**Results for crystals of space group I4_1md that contain oxygen: elastic constant C44, lattice parameter c and Poisson's ratio**

The elastic constant C44, lattice parameter c and Poisson's ratio of 8 crystals of space group I4_1md that contain oxygen were computed at the SevenNet-l3i5 level with SevenNet. The table below gives the results.

```
crystal  C44 (GPa)  c (Å)  Poisson's ratio
AlIrO4         119  5.952             0.31
HfVO4           79  6.254             0.31
SiCO4          113  7.641             0.31
HfGeO4         107  6.197             0.29
HfNbO4          56  6.345             0.35
InIrO4          64  6.548             0.37
GaIrO4          92  6.136             0.33
TiSiO4         140  5.762             0.28
```

The elastic constant C44 mostly fell as the Poisson's ratio rose across the table. Against this, AlIrO4 had a higher Poisson's ratio than HfGeO4 (0.31 and 0.29), while its elastic constant C44 was higher (119 GPa and 107 GPa). Of all entries, InIrO4 gave the highest Poisson's ratio (0.37) and TiSiO4 the lowest (0.28).